Ionisation energy, minimum direct gap and electron affinity of films with (110) faces

Calculated values of the ionisation energy, minimum direct gap and electron affinity for 11 films with (110) faces are collected in the table. The calculations used RPBE in VASP 6.6.1. The crystal structures were relaxed beforehand with PBE, a different method from the one used for these values.

```
crystal,crystal structure,film,ionisation energy (eV),minimum direct gap (eV),electron affinity (eV)
HfSiO4(110),F-43m,8.7 Å,5.80,0.7,5.2
TiSiO4(110),I4_1md,4.4 Å,7.91,3.4,4.6
K3Ag2Cl5(110),–,"11 Å, Ag at the surface",6.91,2.5,4.5
ZnO(110),zinc blende,4.9 Å,5.70,1.5,4.2
SiO2(110),rutile,15.0 Å,7.77,3.8,4.0
CdTe(110),zinc blende,11.7 Å,5.21,1.4,3.8
PbSe(110),rock salt,13.2 Å,4.59,1.0,3.6
BeSiN2(110),I-42d,10.1 Å,5.98,2.6,3.5
SiGe(110),zinc blende,"9.9 Å, H-capped",4.52,1.2,3.3
ScN(110),rock salt,6.4 Å,3.34,1.2,2.3
SrS(110),rock salt,12.8 Å,4.05,2.2,1.8
```

- On the whole, the electron affinity is larger where the ionisation energy is higher.
- Against this tendency, SiO2(110) has a higher ionisation energy than HfSiO4(110) (7.77 eV against 5.80 eV) and still a smaller electron affinity (4.0 eV against 5.2 eV).
- A second exception involves BeSiN2(110) and ZnO(110). BeSiN2(110) has the higher ionisation energy (5.98 eV against 5.70 eV), yet its electron affinity of 3.5 eV is smaller than the 4.2 eV found for ZnO(110).
- Of all the crystals listed, TiSiO4(110) has the highest ionisation energy (7.91 eV) and ScN(110) the lowest (3.34 eV).